Point defects in crystals that contain sulfur: calculated gap between filled and empty levels and maximum shift of a host atom

The table lists the gap between filled and empty levels and maximum shift of a host atom of 13 point defects in crystals that contain sulfur, as calculated with PBE in GPAW 26.7.0.

```
crystal     crystal structure                                                                        defect  gap between filled and empty levels (eV)  max. shift of a host atom (Å)
Ge3TeSeS                   Cm  Te interstitial, −1.5% biaxial strain in the (11-20) plane, cell of 25 atoms                                     0.224                          3.489
MoTeS                       –                                            S vacancy, sheet, cell of 35 atoms                                     0.461                          0.072
ZnS                  wurtzite         S vacancy, −0.5% biaxial strain in the (0001) plane, cell of 35 atoms                                     2.026                          0.522
CsGaS2                   C2/c                                             Cs interstitial, cell of 33 atoms                                     0.302                          1.575
GeS2                    I-42d                                                   S vacancy, cell of 23 atoms                                     1.624                          0.495
Cs2Na2TeS                P4mm                                            Te-on-S antisite, cell of 24 atoms                                     2.113                          0.167
Cd4Hg2Te5S               P3m1                                    Cd vacancy (site 4 of 4), cell of 35 atoms                                     0.000                          0.660
SnPbSeS                   R3m                                           Sn-on-Se antisite, cell of 28 atoms                                     0.000                          0.154
Ge2SeS                      –                    Ge vacancy (next to 1 S and 2 Se), sheet, cell of 31 atoms                                     0.000                          0.280
MnS                      R-3m                                                   S vacancy, cell of 27 atoms                                     0.569                          0.639
Cd4Te2SeS                 R3m                                                  Se vacancy, cell of 31 atoms                                     0.388                          0.916
TiSn3TeS7                 R3m                                     S vacancy (site 3 of 3), cell of 23 atoms                                     0.000                          0.207
AlInCdS4                    –                      In-on-S antisite (next to 3 Al), sheet, cell of 28 atoms                                     0.000                          0.209
```

Of all entries, the Te interstitial in Ge3TeSeS has the largest maximum shift of a host atom, at 3.489 Å, while the S vacancy in MoTeS has the smallest, at 0.072 Å. The gap between filled and empty levels does not follow the maximum shift of a host atom in any clear way here.